We calculated the minimum direct gaps of 17 crystals that contain barium at the PBEsol level with GPAW 26.7.0. The values are listed in the table below. Unlike the other columns, the mean atomic mass is obtained from the formula alone and not from the calculations.

| crystal | structure | mean atomic mass (u) | minimum direct gap (eV) |
|---|---|---|---|
| BaH2 | fluorite | 46.45 | 1.716 |
| BaCaLi2As2 | P-3m1 | 56.86 | 0.819 |
| Ba3V4Pb3S16 | C2/m | 67.32 | 0.986 |
| Ba4BiPSe | I4mm | 124.03 | 0.337 |
| BaBiBrO2 | I4mm | 91.64 | 2.328 |
| CsBaI3 | cubic perovskite | 130.19 | 3.663 |
| Ba3ZrPb2O9 | P-3m1 | 70.77 | 1.118 |
| BaHf2PbS6 | P4/mmm | 89.39 | 0.786 |
| Ba4BiPS | I4mm | 117.33 | 0.546 |
| BaSrHfTiO6 | I-4 | 54.73 | 2.541 |
| BaSrHf2O6 | Imm2 | 67.79 | 3.909 |
| Ba3SnS5 | I4/mcm | 76.78 | 1.575 |
| Ba3SrBi2O9 | P-3m1 | 70.77 | 0.472 |
| BaHgO2 | R-3m | 92.48 | 2.666 |
| BaSe2 | I4/mmm | 98.42 | 1.041 |
| Ba2LaTaO6 | R-3 | 69.05 | 3.784 |
| Ba3HfSn2O9 | P4/mmm | 64.79 | 1.858 |

The data do not reveal any clear connection between the minimum direct gap and the mean atomic mass. Across the table, the minimum direct gap is largest for BaSrHf2O6 (3.909 eV) and smallest for Ba4BiPSe (0.337 eV).